The table lists the band gaps of 10 crystals that contain lead, calculated with LDA in SIESTA 5.4.2. All crystal structures used here come from an earlier relaxation with HSE06. Mean atomic masses come from the chemical formulas, not from the calculations. Calculations of this kind do not show whether all of these crystals can be made, and some exist only on paper.

\begin{tabular}{lrr}
\hline
crystal & mean atomic mass (u) & band gap (eV) \\
\hline
SrGe2PbO6 (Fm-3m) & 53.6 & 0.00 \\
SrGe2PbO6 (R-3m) & 53.6 & 0.00 \\
K2Ge2Pb2O7 (P-3) & 57.7 & 3.07 \\
PbGeO3 (cubic perovskite) & 65.6 & 0.00 \\
PbZrO3 (Imma) & 69.3 & 2.08 \\
CdPbO3 (R-3) & 73.5 & 0.00 \\
Pb2Bi2O7 (Fd-3m) & 85.9 & 1.84 \\
CsPbI3 (Pnma) & 144.2 & 2.40 \\
ZnPb4Te5 (C2/m) & 153.2 & 0.00 \\
CdPb4Te5 (C2/m) & 157.9 & 0.26 \\
\hline
\end{tabular}

Comparing mean atomic mass with band gap across the table reveals no clear pattern.